## Table of bulk modulus, elastic constant C44 and maximum zone-centre phonon frequency without LO shift for crystals of space group Fm-3m

I calculated the bulk modulus, elastic constant C44 and maximum zone-centre phonon frequency without LO shift of 17 crystals of space group Fm-3m with PET-MAD-S 1.6, using UPET 0.3.1, and collected the results in the following table. The mean atomic mass was not calculated in the runs. It was worked out from the chemical formula.

| crystal | bulk modulus (GPa) | C44 (GPa) | max. phonon at Γ, no LO shift (cm⁻¹) | mean atomic mass (u) |
|---|---|---|---|---|
| Cs2CdPbI6 | 18.05 | 5.90 | 131.37 | 134.68 |
| BaSrSn6 | 40.96 | 24.37 | 142.82 | 117.15 |
| LaSc3 | 39.60 | 32.44 | 169.30 | 68.44 |
| BaSrGe6 | 50.23 | 34.17 | 175.51 | 82.59 |
| Cs2CdPbBr6 | 23.90 | 7.40 | 176.31 | 106.49 |
| Pt7Sn | 232.97 | 65.32 | 189.57 | 185.53 |
| Nb3W | 139.56 | 29.83 | 194.27 | 115.64 |
| InW3 | 244.47 | 138.43 | 195.48 | 166.58 |
| K6CdCl8 | 18.13 | 7.18 | 201.80 | 42.04 |
| Cs2AgAsCl6 | 30.59 | 13.07 | 275.61 | 66.13 |
| Cs2CdHgCl6 | 33.08 | 13.53 | 279.36 | 79.15 |
| Cs2CdPbCl6 | 28.84 | 8.35 | 284.12 | 79.81 |
| Nb3Al | 141.36 | 45.60 | 298.50 | 76.43 |
| Li3Mg | 16.91 | 13.41 | 319.19 | 11.28 |
| Y6ZnGaC2 | 85.11 | 50.95 | 518.99 | 69.26 |
| In2SnF6 | 25.29 | 7.62 | 556.10 | 51.37 |
| SrGeF6 | 55.35 | 4.68 | 655.84 | 34.28 |

- Of all the crystals in the table, InW3 had the highest elastic constant C44 (138.43 GPa), and SrGeF6 had the lowest elastic constant C44 (4.68 GPa).
- I found that a higher bulk modulus usually went together with a higher elastic constant C44.
- The trend was broken by SrGeF6 and Li3Mg: although the bulk modulus of SrGeF6 (55.35 GPa) was higher than that of Li3Mg (16.91 GPa), its elastic constant C44 (4.68 GPa) was lower than that of Li3Mg (13.41 GPa).
- For the 5 crystals that contain cadmium, the mean elastic constant C44 came to 8.47 GPa, compared with 38.32 GPa for all the others.

It should be kept in mind that calculations of this kind cannot tell whether every one of these crystals can be made. Some have only been proposed on paper.